The table below lists the Young's modulus, formation energy and minimum optical phonon frequency of 11 crystals of space group C2 that contain phosphorus. All values were calculated with PET-OMat-S in UPET 0.3.1.

| crystal | Young's modulus (GPa) | formation energy (eV/atom) | min. optical phonon at Γ (cm⁻¹) |
|---|---|---|---|
| Co6AsP | 142.9 | -0.18 | 75.01 |
| TaCrP8 | 166.2 | -0.28 | 122.53 |
| NbCrP8 | 176.4 | -0.29 | 125.35 |
| VCrP8 | 183.3 | -0.32 | 143.76 |
| MnCrP8 | 210.3 | -0.33 | 148.67 |
| NaFeP2S7 | 20.6 | -0.40 | 41.45 |
| Al2GaIn2P5 | 102.4 | -0.43 | 86.49 |
| KMnP2S7 | 18.4 | -0.53 | 20.03 |
| Al2Ga2P3Cl3 | 69.3 | -0.63 | 84.28 |
| Nb4AsP3 | 252.5 | -0.90 | 143.40 |
| TaNb3P4 | 276.8 | -0.97 | 132.39 |

If we compare Young's modulus and formation energy, no consistent pattern emerges in this set. Among these crystals, the formation energy is highest for Co6AsP and lowest for TaNb3P4, with values of -0.18 eV/atom and -0.97 eV/atom respectively.